### Data for crystals that contain nitrogen: Debye temperature, effective hole mass and Poisson's ratio

The table below lists the Debye temperature, effective hole mass and Poisson's ratio of 12 crystals that contain nitrogen, as calculated with PBEsol in the unnamed code.

| crystal | structure | elastic Debye temperature (K) | hole mass (mₑ) | Poisson's ratio |
|---|---|---|---|---|
| BN | wurtzite | 1903 | 0.692 | 0.1226 |
| B3As2N | Cmc2_1 | 856 | 0.413 | 0.1514 |
| Si2GeN4 | P2_1/m | 760 | 1.115 | 0.3008 |
| YSc4InN6 | Pm | 720 | 0.407 | 0.2192 |
| MgWN2 | P6_3/mmc | 697 | 0.365 | 0.1971 |
| Zn2GaPN4 | I-4 | 650 | 0.999 | 0.2729 |
| Lu3Si5N9O | Pbcm | 605 | 0.952 | 0.2461 |
| ScInN2 | Fd-3m | 593 | 0.627 | 0.2641 |
| AlIn2N3 | Immm | 593 | 0.529 | 0.2500 |
| YScGaN3 | P3m1 | 548 | 0.615 | 0.3174 |
| AgPN2 | I-42d | 543 | 1.291 | 0.3168 |
| SiSn2N4 | P2_1/m | 401 | 1.644 | 0.3661 |

Crystals with a larger effective hole mass mostly have a higher Poisson's ratio as well. This does not hold for BN and YSc4InN6. The effective hole mass of BN is larger (0.692 mₑ against 0.407 mₑ), but its Poisson's ratio is lower (0.1226 against 0.2192). Similarly, the tendency is not reproduced in the comparison of Zn2GaPN4 with YScGaN3. Of the two, Zn2GaPN4 has the larger effective hole mass (0.999 mₑ, compared with 0.615 mₑ for YScGaN3), while its Poisson's ratio (0.2729) is lower than that of YScGaN3 (0.3174). The mean effective hole mass is 1.237 mₑ among the 3 crystals that contain silicon and 0.660 mₑ among those that do not.